### Computed minimum direct gap and ionisation energy for films that contain oxygen

The entries in the table are the minimum direct gap and ionisation energy of 10 films that contain oxygen, computed with HSE06@PBE in GPAW. The geometries entering these calculations come from an earlier relaxation with PBE.

```
crystal        crystal structure    film  minimum direct gap (eV)  ionisation energy (eV)
KClO3(100)                  Pnma   6.9 Å                     6.96                    7.71
ZnWO4(001)                  P2/c   5.0 Å                     5.74                    9.10
SiO2(10-10)                  R32   9.3 Å                     5.65                    9.30
MgGeO3(0001)                 R-3  18.6 Å                     5.40                    7.15
ZnBeO2(11-20)               P3m1   7.4 Å                     4.24                    7.48
MgZnO2(11-20)              P-6m2   5.3 Å                     3.83                    6.30
HfSnO4(001)                 P2/c   5.3 Å                     3.72                    7.26
NaBiO2(001)                 C2/c   4.8 Å                     3.63                    5.82
SnSiO4(110)             I4_1/amd   9.3 Å                     3.39                    9.25
SnO2(100)                 rutile  14.5 Å                     2.71                    9.39
```

Between the ionisation energy and the minimum direct gap there is no clear relation in this table. Although the ionisation energy is almost equal for SiO2(10-10) (9.30 eV) and SnO2(100) (9.39 eV), the minimum direct gap differs markedly, 5.65 eV against 2.71 eV.